### Sheets that contain cadmium with their computed minimum direct gap and effective electron mass

Listed are 9 sheets that contain cadmium together with their minimum direct gap and effective electron mass. The numbers come from calculations with PBE+D3(BJ), run in VASP.

```
crystal              form  minimum direct gap (eV)  electron mass (mₑ)
MgCd2Cl6     single layer                     4.20                 0.5
ZnCd2Cl6         2 layers                     3.84                 0.4
CdCl2            5 layers                     3.60                 0.4
CdI2         single layer                     2.66                 0.5
Cd3HgBr3Cl5      2 layers                     2.55                 0.6
ZnCd3Se4     single layer                     2.05                 0.3
CdH2O2           3 layers                     1.92                 0.3
Cd2SbPS6         2 layers                     1.39                 0.2
CdSnS2       single layer                     0.91                 0.3
```

The largest minimum direct gap in the table belongs to MgCd2Cl6, at 4.20 eV. At the other end, CdSnS2 has the smallest minimum direct gap, at 0.91 eV. There is a general tendency for a larger minimum direct gap to go with a larger effective electron mass. Do not expect it to hold for every pair. There are exceptions, ZnCd2Cl6 among them. Its minimum direct gap (3.84 eV) is larger than that of Cd3HgBr3Cl5 (2.55 eV), while its effective electron mass (0.4 mₑ) is smaller than that of Cd3HgBr3Cl5 (0.6 mₑ). A mean minimum direct gap of 3.55 eV is found for the 4 crystals that contain chlorine, against 1.79 eV for the remaining ones.